# Maximum gap near the Fermi level and distance to the site's neighbours of cadmium-doped crystals

The maximum gap near the Fermi level and distance to the site's neighbours given here for 6 cadmium-doped crystals are results of r2SCAN+rVV10 calculations run in VASP 6.6.1.

| crystal | crystal structure | defect | max. gap near the Fermi level (eV) | mean distance to neighbours (Å) |
|---|---|---|---|---|
| ScBi2SbTe6 | – | Cd-doped, sheet, cell of 20 atoms | 1.28 | 3.094 |
| BiSb3Se6 | R3m | Cd-doped, cell of 30 atoms | 0.28 | 2.876 |
| SnSe2 | CdI2 type | Cd-doped, cell of 27 atoms | 0.62 | 2.777 |
| ZrS2 | CdI2 type | Cd-doped, cell of 27 atoms | 1.18 | 2.687 |
| CrCl3 | R-3 | Cd-doped, cell of 32 atoms | 2.32 | 2.585 |
| LiAlO2 | R-3m | Cd-doped, cell of 64 atoms | 5.40 | 2.295 |

Of all entries, Cd-doped ScBi2SbTe6 has the largest distance to the site's neighbours (3.094 Å) and Cd-doped LiAlO2 the smallest distance to the site's neighbours (2.295 Å). The maximum gap near the Fermi level tends to fall as the distance to the site's neighbours rises across the table. The tendency does not hold for Cd-doped ScBi2SbTe6 and Cd-doped SnSe2. Although Cd-doped ScBi2SbTe6 has a larger distance to the site's neighbours, 3.094 Å against 2.777 Å, its maximum gap near the Fermi level of 1.28 eV is larger than the 0.62 eV of Cd-doped SnSe2.